Crystals of three elements: band gap, elastic constant C44 and elastic constant C11

The table below lists the band gap, elastic constant C44 and elastic constant C11 of 7 crystals of three elements, all calculated with PBEsol in GPAW 26.7.0.

<table>
<tr><th>crystal</th><th>structure</th><th>band gap (eV)</th><th>C44 (GPa)</th><th>C11 (GPa)</th></tr>
<tr><td>AgNO3</td><td>R3m</td><td>1.44</td><td>1</td><td>81</td></tr>
<tr><td>Zn3CdS4</td><td>P-43m</td><td>1.72</td><td>40</td><td>98</td></tr>
<tr><td>LiSbS2</td><td>P-3m1</td><td>0.92</td><td>20</td><td>100</td></tr>
<tr><td>Zn3BeS4</td><td>P3m1</td><td>2.56</td><td>32</td><td>131</td></tr>
<tr><td>LuZrHf2</td><td>P-6m2</td><td>0.00</td><td>48</td><td>164</td></tr>
<tr><td>TiVB2</td><td>P4/mmm</td><td>0.00</td><td>81</td><td>361</td></tr>
<tr><td>Nb4C3N</td><td>Pm-3m</td><td>0.00</td><td>164</td><td>731</td></tr>
</table>

The band gap and the elastic constant C11 tend to move in opposite directions: crystals with a larger band gap usually have a lower elastic constant C11. One exception: Zn3BeS4 has a larger band gap than AgNO3 (2.56 eV against 1.44 eV), while its elastic constant C11 is higher (131 GPa against 81 GPa). Of the crystals in the table, 3 contain sulfur. Their mean band gap is 1.73 eV, while that of the others is 0.36 eV.